The following 14 films with (11-20) faces were calculated with PBEsol in VASP. The table gives their work function and surface energy.

| crystal | crystal structure | film | work function (eV) | surface energy (J/m²) |
|---|---|---|---|---|
| Ti2AlC(11-20) | P6_3/mmc | 6.1 Å | 3.387 | 2.640 |
| W2CO(11-20) | P3m1 | 4.4 Å | 3.620 | 1.708 |
| SnC(11-20) | R-3m | 7.1 Å | 4.085 | 0.541 |
| Ag3Pd(11-20) | P-6m2 | 5.6 Å | 4.339 | 1.357 |
| Ag2PdSn(11-20) | P3m1 | 9.2 Å | 4.371 | 0.772 |
| AlCu(11-20) | R-3m | 6.9 Å | 4.403 | 1.301 |
| CuAuSn2(11-20) | P-3m1 | 6.3 Å | 4.440 | 0.911 |
| VSiC2(11-20) | R3m | 9.2 Å | 4.517 | 2.324 |
| GeSnSb2(11-20) | R3m | 7.3 Å | 4.585 | 0.346 |
| NiTe(11-20) | NiAs type | 9.9 Å | 4.644 | 0.726 |
| NiCu(11-20) | R-3m | 5.0 Å | 4.644 | 2.406 |
| Si3Ge2C(11-20) | P3m1 | 5.4 Å | 4.852 | 0.826 |
| AlCo2(11-20) | P-3m1 | 7.9 Å | 4.926 | 2.383 |
| Al4GaSb3P2(11-20) | R3m | 6.2 Å | 5.015 | 0.660 |

Al4GaSb3P2(11-20) shows the largest work function in the table (5.015 eV). The smallest work function belongs to Ti2AlC(11-20) (3.387 eV). Knowing the work function of a crystal here says little about its surface energy. The 5 crystals that contain carbon have a mean work function of 4.092 eV, against 4.596 eV for the others.